### Computed reflectance at 589 nm, refractive index at 193 nm and extinction coefficient at 193 nm, crystals of four elements

For 7 crystals of four elements, the table shows reflectance at 589 nm, refractive index at 193 nm and extinction coefficient at 193 nm. These are results of PBEsol calculations run in Elk 10.4.9. The structures used here were relaxed in advance at the r2SCAN level. The mean atomic mass comes from the formula, not from the calculations.

| crystal | structure | mean atomic mass (u) | reflectance at 589 nm (%) | refractive index at 193 nm | extinction coefficient at 193 nm |
|---|---|---|---|---|---|
| La2ScAlO6 | R-3 | 44.6 | 16.15 | 2.59 | 1.1 |
| Cu2HgGeS4 | I-42m | 66.1 | 30.07 | 2.22 | 1.6 |
| Lu2YAlN | P4/mmm | 96.0 | 57.33 | 1.23 | 1.6 |
| Zr2TiTaN2 | Amm2 | 73.2 | 51.00 | 1.77 | 2.1 |
| Ca6SiSnO2 | P4/mmm | 41.9 | 41.56 | 1.06 | 1.7 |
| Zr2HfTiN2 | Amm2 | 72.8 | 48.76 | 1.86 | 2.0 |
| La2AlInO6 | R-3 | 51.6 | 15.52 | 2.65 | 1.0 |

As a rule, though with exceptions, a crystal with a higher reflectance at 589 nm here has a lower refractive index at 193 nm. Zr2TiTaN2 goes against this. Its reflectance at 589 nm is higher than that of Ca6SiSnO2 (51.00 % against 41.56 %), yet its refractive index at 193 nm is higher (1.77 against 1.06). At the top of the range in reflectance at 589 nm stands Lu2YAlN, with 57.33 %. At the bottom stands La2AlInO6, with 15.52 %.